## Point defects in crystals that contain indium: change in volume per atom and density of states near the Fermi level

The table below lists the change in volume per atom and density of states near the Fermi level of 12 point defects in crystals that contain indium, all calculated with r2SCAN in the unnamed plane-wave code.

```
crystal      crystal structure                      defect  change in volume (%)  DOS within 0.4 eV of the Fermi level (states/eV per atom)
In3Sb2P                   P3m1                    12.5% Ge                 −1.96                                                       0.14
Ca2InN                    Cmcm   O-doped, cell of 32 atoms                 −1.20                                                       0.21
In                      I4/mmm                    6.25% Gd                 −0.76                                                       0.45
GaInTe2                     Pm                    16.7% Cd                 −0.46                                                       0.37
Ca3InO                   Pm-3m                    16.7% Na                 −0.41                                                       0.46
LuInPd                   P-62m                    16.7% Sn                 −0.25                                                       0.48
In3Pd2                   P-3m1  Pt-doped, cell of 30 atoms                  0.04                                                       0.26
Zr3HfIn6Au6              I-42m                    16.7% Sn                  0.22                                                       0.53
InTe                 rock salt  Pb-doped, cell of 32 atoms                  1.06                                                       0.43
GaInSe3                    R3c                      25% Ge                  1.13                                                       0.14
Ti3In3Ir2                P-62m  Sc-doped, cell of 24 atoms                  1.25                                                       0.42
In2Pt             antifluorite                      25% Sn                  6.73                                                       0.30
```

Knowing the density of states near the Fermi level of a crystal in this table tells you little about its change in volume per atom.